Calculated elastic constant C13, shear modulus, bulk modulus and mean nearest-neighbour distance for crystals of three elements

The table gives elastic constant C13, shear modulus, bulk modulus and mean nearest-neighbour distance for 13 crystals of three elements, calculated with LDA in CP2K 2026.2.

| crystal | C13 (GPa) | shear modulus (GPa) | bulk modulus (GPa) | mean nearest-neighbour distance (Å) |
|---|---|---|---|---|
| Ga4Se3S (P3m1) | 10.88 | 19.53 | 33.50 | 2.40 |
| CaH2O2 (P-3m1) | 20.90 | 25.56 | 50.72 | 1.25 |
| GaAgTe2 (I-42d) | 45.14 | 19.75 | 53.59 | 2.65 |
| ZnSeO4 (I4_1/a) | 58.63 | 23.44 | 57.73 | 1.72 |
| Al4Sb3As (R3m) | 31.05 | 34.06 | 59.59 | 2.56 |
| LaAlGa (P-6m2) | 42.24 | 55.60 | 73.39 | 2.75 |
| AlIn3P4 (P-4m2) | 58.89 | 36.96 | 75.26 | 2.46 |
| Al2GaP3 (I-4m2) | 65.45 | 51.42 | 89.18 | 2.35 |
| B3SbAs2 (I-4m2) | 67.48 | 116.67 | 129.44 | 2.10 |
| GaAlN2 (P-4m2) | 155.56 | 117.85 | 201.02 | 1.89 |
| ScInN2 (P4/mmm) | 135.68 | 126.66 | 207.78 | 2.26 |
| Si3Ge3N8 (R3) | 109.78 | 132.10 | 235.36 | 1.75 |
| ZrMoN2 (P-6m2) | 242.59 | 143.18 | 325.82 | 2.17 |

Bulk modulus and shear modulus tend to rise together in this table. The tendency fails for GaAgTe2 and CaH2O2: bulk modulus 53.59 GPa against 50.72 GPa, shear modulus 19.75 GPa against 25.56 GPa. The crystal with the higher bulk modulus, GaAgTe2, has the lower shear modulus. Averaged over the 4 crystals that contain nitrogen, the shear modulus is 129.95 GPa, against 42.55 GPa for the rest.